Density, Debye temperature, elastic constant C12 and Young's modulus in crystals that contain sulfur

I ran PET-OMAD-S calculations in UPET on 14 crystals that contain sulfur to get their density, Debye temperature, elastic constant C12 and Young's modulus. The table gives the results.

| crystal | density (g/cm³) | elastic Debye temperature (K) | C12 (GPa) | Young's modulus (GPa) |
|---|---|---|---|---|
| Mg3Zn3TeS5 (P3m1) | 3.5 | 289.9 | 47.50 | 55.24 |
| Mg2Hg2SeS3 (P3m1) | 5.2 | 190.7 | 49.81 | 39.51 |
| Ca2CdCuS4 (P4/mmm) | 4.0 | 355.1 | 32.89 | 87.00 |
| Zn2AlCuS4 (I-42m) | 3.9 | 370.5 | 66.33 | 89.08 |
| LiBS2 (I-42d) | 2.3 | 566.0 | 32.56 | 102.53 |
| CdHgS2 (P3m1) | 6.3 | 177.1 | 53.32 | 41.11 |
| MgSiS3 (R-3) | 2.8 | 506.1 | 63.00 | 112.98 |
| Ca2MgS3 (P-3m1) | 2.7 | 468.0 | 36.81 | 100.81 |
| La3Te2S (I4/mmm) | 6.5 | 167.9 | 80.44 | 43.26 |
| MgHgS2 (P-4m2) | 5.0 | 207.8 | 38.41 | 43.86 |
| ZrSF2 (P4/mmm) | 3.2 | 433.1 | 10.57 | 107.25 |
| YVS4 (I4_1/amd) | 3.2 | 275.6 | 21.82 | 47.74 |
| BeSO4 (I-4) | 2.4 | 547.5 | −22.67 | 78.64 |
| CuAsS2 (P3m1) | 4.8 | 308.1 | 69.40 | 74.29 |

Where the Debye temperature is higher, the density tends to be lower, with some exceptions. An exception I find is Ca2CdCuS4, whose Debye temperature (355.1 K) is higher than that of YVS4 (275.6 K) while its density (4.0 g/cm³) is higher than that of YVS4 (3.2 g/cm³). The highest density here belongs to La3Te2S, at 6.5 g/cm³. At the other end is LiBS2, with 2.3 g/cm³.